**Band gap, electron affinity and ionisation energy of films that contain titanium**

LDA calculations in CP2K 2026.2 supply the band gap, electron affinity and ionisation energy for the 11 films that contain titanium of this table.

```
crystal	crystal structure	film	band gap (eV)	electron affinity (eV)	ionisation energy (eV)
KLaTi2O6(100)	I-42m	10.9 Å	2.38	4.18	6.564
ZrTiO4(001)	P2/c	7.7 Å	2.37	3.98	6.356
TiO2(001)	rutile	11.7 Å	2.25	4.10	6.353
TiSnO4(010)	Cmmm	13.3 Å	1.85	5.78	7.623
Ti3SO5(001)	–	14 Å, S at the surface	1.74	5.44	7.184
Ti2SeO3(001)	–	9 Å, Se at the surface	1.51	5.15	6.655
Ti2SO3(101)	–	10 Å, S at the surface	1.49	5.80	7.294
Ti3SeO5(001)	–	14 Å, Se at the surface	1.37	5.28	6.650
TiSiO4(100)	Cmmm	15.7 Å	0.84	6.99	7.827
TiSnS4(110)	Imma	10.0 Å	0.76	5.47	6.232
Ti3Sn3Se2S10(110)	–	8 Å, Se at the surface	0.51	5.67	6.182
```

In most cases, a crystal with a larger electron affinity has a smaller band gap. One exception is TiSnO4(010). It has a larger electron affinity than Ti3SeO5(001), 5.78 eV against 5.28 eV, but a larger band gap, 1.85 eV against 1.37 eV. A near match in electron affinity (5.78 eV for TiSnO4(010), 5.67 eV for Ti3Sn3Se2S10(110)) comes with a clear gap in band gap (1.85 eV against 0.51 eV).